Table of minimum direct gaps for crystals that contain selenium

For 10 crystals that contain selenium, the minimum direct gaps were calculated with PBE in GPAW 26.7.0 with local orbitals and are given in the table. The crystal structures were relaxed beforehand with r2SCAN. The mean atomic mass column follows directly from each formula.

```
crystal,structure,minimum direct gap (eV),mean atomic mass (u)
SnPb2Te2Se,Imm2,0.3,145
ZnCd2TeSe2,P3m1,0.6,96
SrSe,rock salt,2.8,83
Sc2GeTe2Se2,I-4m2,0.5,82
Zn4TeSe3,P-43m,1.1,78
MgZn8CdSe10,P3m1,1.0,72
Zn3Cd3SeS5,P3m1,1.2,64
Ca8MgCdSe10,P3m1,1.2,62
Mg4TeSe3,P-43m,2.1,58
Be4TeSe3,P-43m,3.6,50
```

Minimum direct gap ranges from 0.3 eV for SnPb2Te2Se to 3.6 eV for Be4TeSe3. Where the mean atomic mass is higher, the minimum direct gap is mostly smaller.

Compare SrSe with MgZn8CdSe10: mean atomic mass 83 u against 72 u, minimum direct gap 2.8 eV against 1.0 eV. The mean atomic mass of SrSe is higher, yet its minimum direct gap is larger. Nearly equal mean atomic mass does not mean nearly equal minimum direct gap. For SrSe and Sc2GeTe2Se2 the mean atomic mass is 83 u and 82 u, the minimum direct gap 2.8 eV and 0.5 eV.